# Table of outward shift of the neighbours and maximum shift of a host atom for point defects in crystals that contain nitrogen

The table below contains 7 point defects in crystals that contain nitrogen, together with their outward shift of the neighbours and maximum shift of a host atom as calculated in MACE 0.3.16 with MACE-MPA-0.

```
crystal  crystal structure                                               defect  mean outward shift of neighbours (Å)  max. shift of a host atom (Å)
TaNb2N3              P-6m2                  Nb-on-Ta antisite, cell of 24 atoms                                   0.0                          0.018
TaNbN2                Pmm2                  Ta-on-Nb antisite, cell of 32 atoms                                   0.0                          0.022
WMo3N4               P-6m2           Mo vacancy (site 2 of 2), cell of 31 atoms                                   0.0                          0.093
SiGe5N8              F-43m  N vacancy (next to 3 Ge and 1 Si), cell of 27 atoms                                   0.0                          0.102
NbMoN2                P3m1           Mo vacancy (site 2 of 2), cell of 31 atoms                                   0.0                          0.119
AlGa5N6                 Cm           Ga vacancy (site 4 of 5), cell of 23 atoms                                   0.2                          0.224
Al3InN4               P3m1                  Al-on-In antisite, cell of 32 atoms                                  -0.2                          0.252
```

There is no clear tendency linking the outward shift of the neighbours to the maximum shift of a host atom here. Of all crystals listed, the Al-on-In antisite in Al3InN4 has the largest maximum shift of a host atom (0.252 Å), while the Nb-on-Ta antisite in TaNb2N3 has the smallest (0.018 Å). Separating the 3 crystals that contain niobium from the rest gives a mean maximum shift of a host atom of 0.053 Å for the former and 0.168 Å for the latter.